Here are 9 crystals of space group I4/mmm with their density and volume per atom. The values come from PET-OMat-S calculations run in UPET 0.3.1. The mean atomic mass doesn't come out of the calculations at all. It is fixed by the formula.

```
crystal    density (g/cm³)  volume per atom (Å³)  mean atomic mass (u)
Fe4CoPt3              13.5                  13.4                108.44
HfCuGe                10.8                  16.2                104.89
TiPd3                 10.0                  15.2                 91.78
NbAl5Pt2               8.2                  15.6                 77.25
Cd3Te2S                6.5                  26.7                104.08
RbCo2As2               5.6                  20.9                 70.64
Sr2FeO4                5.1                  13.6                 42.15
Ba8Sb4H2O              5.0                  35.2                106.91
K2NaCl3                1.9                  29.7                 34.59
```

At the top end for density is Fe4CoPt3 with 13.5 g/cm³. At the bottom is K2NaCl3 with 1.9 g/cm³. Crystals with a larger volume per atom mostly have a lower density, though not in every case.

HfCuGe doesn't fit that tendency. Its volume per atom is larger than that of Sr2FeO4 (16.2 Å³ against 13.6 Å³), yet its density is higher (10.8 g/cm³ against 5.1 g/cm³). Why is HfCuGe denser when its volume per atom is larger? Its atoms are heavier on average, 104.89 u versus 42.15 u for Sr2FeO4, and with density being mean atomic mass divided by volume per atom, that's the whole story. Fe4CoPt3 and Sr2FeO4 have nearly the same volume per atom (13.4 Å³ and 13.6 Å³), but clearly different values of density: 13.5 g/cm³ and 5.1 g/cm³.